**Screening films that contain barium by electron affinity, band gap and ionisation energy**

The electron affinity, band gap and ionisation energy shown below for 14 films that contain barium were calculated with PBE0@PBE, with every run done in GPAW. Before these calculations, all structures were relaxed with a different method, PBEsol.

```
crystal           crystal structure    film  electron affinity (eV)  band gap (eV)  ionisation energy (eV)
Ba2AgSb(110)                Heusler  11.6 Å                   2.168           1.01                   3.179
BaHfTe3(100)                   Pnma  12.0 Å                   3.734           2.02                   5.758
Ba3GaN3(0001)                P6_3/m   8.5 Å                   1.776           2.16                   3.932
RbBa2PCl2(11-20)              P-6m2   8.9 Å                   1.300           2.20                   3.501
BaSeS3(001)                  P2_1/m  13.6 Å                   3.187           2.72                   5.905
Ba2PbO4(001)                 I4/mmm   6.6 Å                   1.813           3.29                   5.102
BaSrO2(110)                  P4/mmm   5.4 Å                   0.777           3.65                   4.424
BaS(110)                  rock salt   9.1 Å                   1.114           3.85                   4.960
Ba2LaSbO6(010)                 C2/m   6.1 Å                   1.911           4.24                   6.152
Ba2HF3(11-20)                   R3m   6.6 Å                   0.416           4.62                   5.036
BaHfS3(11-20)                  P3m1   4.4 Å                   1.811           4.63                   6.440
Ba2HfO4(001)                 I4/mmm  20.0 Å                   0.546           4.78                   5.323
BaSeO3(100)                  P2_1/m   8.9 Å                   0.480           5.89                   6.371
BaCl2(10-10)                  P-62m  13.8 Å                   1.377           6.85                   8.226
```

There is a general trend for the band gap and the ionisation energy to rise together, although it does not hold for every crystal. BaSrO2(110) goes against the trend when set beside BaHfTe3(100). Its band gap is larger, 3.65 eV against 2.02 eV, while its ionisation energy is lower, 4.424 eV against 5.758 eV. Likewise, Ba2HF3(11-20) has a larger band gap than BaSeS3(001) (4.62 eV and 2.72 eV), and yet the ionisation energy is lower for Ba2HF3(11-20), with 5.036 eV as opposed to 5.905 eV for BaSeS3(001). The largest band gap in the table, 6.85 eV, is found for BaCl2(10-10). At the other end, Ba2AgSb(110) has the smallest band gap, 1.01 eV.